Listed here are minimum direct gap and effective hole mass for 12 crystals of three elements. They were obtained from calculations with Quantum ESPRESSO 7.5 at the PBEsol+D3(BJ) level. The calculations were performed on structures previously relaxed with PBEsol.

```
crystal   structure  minimum direct gap (eV)  hole mass (mₑ)
KLaS2          R-3m                      2.8           0.765
Mg8SeS7        P3m1                      2.7           0.708
Mg6ZnS7        R-3m                      2.2           0.841
KLaTe2         R-3m                      2.0           0.470
Al6As5P        P3m1                      1.9           0.256
Al4As3P          Cm                      1.7           0.314
Al5C3N       P6_3mc                      1.5           0.853
CaBe2P2       P-3m1                      1.3           0.263
SrGa2As2     P2_1/c                      1.2           0.560
CaZn2P2       P-3m1                      1.0           0.216
CaCd2P2       P-3m1                      0.9           0.170
Ga6As5P        P3m1                      0.6           0.092
```

Al5C3N has the largest effective hole mass in this set (0.853 mₑ). The smallest value is that of Ga6As5P (0.092 mₑ). The minimum direct gap and the effective hole mass broadly rise together: a larger minimum direct gap usually comes with a larger effective hole mass. Al6As5P and SrGa2As2 do not follow this tendency. Al6As5P has the larger minimum direct gap (1.9 eV against 1.2 eV), but its effective hole mass (0.256 mₑ) is smaller than that of SrGa2As2 (0.560 mₑ). A mean effective hole mass of 0.218 mₑ is found for the 6 crystals that contain phosphorus, and one of 0.700 mₑ for the rest.